**On the volume per atom and density of crystals that contain cadmium**

Calculations with CHGNet 0.3.0 in the chgnet package gave the volume per atom and density listed here for 9 crystals that contain cadmium. The mean atomic mass needed no calculation beyond the formula.

| crystal | structure | mean atomic mass (u) | volume per atom (Å³) | density (g/cm³) |
|---|---|---|---|---|
| Cd5Te3Se2 | I-4m2 | 110.3 | 33.671 | 5.439 |
| Zn4CdSe5 | I-4m2 | 76.9 | 24.807 | 5.146 |
| Cd3WPb3Sb2O14 | P321 | 70.0 | 17.301 | 6.719 |
| CdSnO2 | P4/mmm | 65.8 | 15.285 | 7.146 |
| CdO | zinc blende | 64.2 | 17.132 | 6.223 |
| CdO | wurtzite | 64.2 | 17.101 | 6.235 |
| Zn2CdS3 | P3m1 | 56.6 | 22.179 | 4.234 |
| MnCd2O4 | I4/mmm | 49.1 | 11.922 | 6.840 |
| MgZn2CdO4 | Amm2 | 41.4 | 14.090 | 4.883 |

Cd5Te3Se2 had the largest volume per atom, 33.671 Å³, and MnCd2O4 the smallest, 11.922 Å³. As a tendency, crystals with a larger volume per atom also showed a higher mean atomic mass.

A counterexample was Zn2CdS3 compared with CdSnO2. Its volume per atom of 22.179 Å³ exceeded the 15.285 Å³ of CdSnO2, but its mean atomic mass of 56.6 u was lower than the 65.8 u of CdSnO2. Taken as a group, the 6 crystals that contain oxygen averaged 15.472 Å³ in volume per atom, the remaining ones 26.886 Å³.